**Table: elastic constant C12, volume per atom, elastic constant C33 and elastic constant C11 for crystals that contain platinum**

The table lists 14 crystals that contain platinum. For each, the elastic constant C12, volume per atom, elastic constant C33 and elastic constant C11 come from PET-OMat-S calculations run in UPET.

```
crystal,C12 (GPa),volume per atom (Å³),C33 (GPa),C11 (GPa)
MnPtF6 (R-3),-3.5,14.4,60.5,41.3
MnFe2Pd5Pt2 (P4mm),-84.1,14.6,148.6,93.6
Fe3Pd3Pt2 (P-4m2),130.4,14.3,201.3,189.0
AlCoCuPt (P4mm),144.1,12.9,185.7,196.5
Al4Ni3Cu2Pt (P3m1),123.4,14.0,263.3,200.6
Al3CoPtRh (P4mm),160.1,13.3,225.9,203.1
Co3Pt2Si10 (R-3m),101.9,14.2,227.4,215.4
Al6Co3PtRu2 (P4/mmm),145.5,12.8,295.6,243.6
MnFe2CoPt2 (P4/mmm),116.7,13.5,236.6,265.8
Nb2Al3Pt (P6_3/mmc),81.9,15.9,306.2,285.2
Be12Pt (I4/mmm),65.6,8.4,284.0,298.5
Fe3Ni2Pt (P3m1),142.8,12.3,350.6,311.3
CoPtMo2 (I4/mmm),239.1,14.2,390.2,323.8
MnFe2Pt (P-6m2),298.3,12.7,483.0,466.0
```

MnFe2Pt has the highest elastic constant C11 in the table (466.0 GPa). The lowest elastic constant C11 belongs to MnPtF6 (41.3 GPa). Crystals with a higher elastic constant C33 mostly have a higher elastic constant C11 as well, though not without exceptions. An exception is Al4Ni3Cu2Pt: its elastic constant C33 is higher than that of Co3Pt2Si10 (263.3 GPa against 227.4 GPa), yet its elastic constant C11 is lower (200.6 GPa against 215.4 GPa).